Sheets that contain sulfur and their electron affinity, ionisation energy and band gap

This table covers electron affinity, ionisation energy and band gap for 9 sheets that contain sulfur. The numbers come from calculations. They were run in VASP 6.6.1 with PBE. The crystal structures were relaxed beforehand with PBE+D3(BJ).

```
crystal                 form  electron affinity (eV)  ionisation energy (eV)  band gap (eV)
In2SeS              2 layers                   4.489                   5.751            1.3
MoS2                5 layers                   4.342                   5.223            0.9
Ga3Se2S         single layer                   3.803                   5.954            2.2
NbS2Cl2         single layer                   3.974                   5.612            1.6
ZrSeS               4 layers                   5.788                   5.935            0.1
WMoS4               2 layers                   4.097                   5.346            1.2
Al2Cu2Bi2S3Cl8      2 layers                   4.914                   6.210            1.3
Sn3Se2S4            2 layers                   5.216                   6.090            0.9
ZrS2                3 layers                   5.393                   6.350            1.0
```

Among these crystals, Ga3Se2S has the largest band gap. ZrSeS has the smallest one. There is an inverse trend here. Where the electron affinity is larger, the band gap is mostly smaller. Al2Cu2Bi2S3Cl8 and MoS2 break this trend. Al2Cu2Bi2S3Cl8 has the larger electron affinity of the two, 4.914 eV against 4.342 eV. Yet its band gap is larger: 1.3 eV against 0.9 eV.